**A look at effective electron mass, band gap and volume per atom in crystals that contain magnesium**

The table below lists the effective electron mass, band gap and volume per atom of 16 crystals that contain magnesium, all calculated with PBEsol in VASP 6.6.1.

```
crystal               electron mass (mₑ)  band gap (eV)  volume per atom (Å³)
MgAl3GaCdO8 (R3m)                    0.3            3.1                10.299
Mg4SiSnO8 (F-43m)                    0.3            3.1                10.417
Mg8SeS7 (P3m1)                       0.2            2.7                22.950
Mg5CdSe4S2 (Cm)                      0.2            2.4                25.227
MgAl4SnN6 (Cm)                       0.3            2.3                11.489
Mg2SnH2O5 (Imm2)                     0.5            2.3                13.864
MgZrO3 (I4/mcm)                      0.3            2.0                12.358
MgCdSeS (I2_12_12_1)                 0.2            1.7                25.310
MgSnO2 (P2_1/m)                      0.6            1.7                15.893
Mg3Zn3Se5S (P3m1)                    0.2            1.7                23.645
Mg3ZnS4 (C2/m)                       0.3            1.7                16.993
Mg3HgSe2S2 (Cmm2)                    0.2            1.5                24.933
Mg2AlAgS4 (Ama2)                     0.2            1.4                21.670
MgAg2SiS4 (P1)                       0.2            1.3                21.086
Mg5HgTe4Se2 (P3m1)                   0.1            0.6                31.277
Mg6Te5Se (P-3m1)                     0.2            0.4                24.804
```

Looking at volume per atom alone, Mg5HgTe4Se2 leads with 31.277 Å³, and MgAl3GaCdO8 trails with 10.299 Å³. Where the effective electron mass is larger, the volume per atom is mostly smaller. Not every pair fits. With an effective electron mass of 0.6 mₑ, MgSnO2 is ahead of MgAl3GaCdO8 at 0.3 mₑ, but its volume per atom of 15.893 Å³ is larger than the 10.299 Å³ of MgAl3GaCdO8.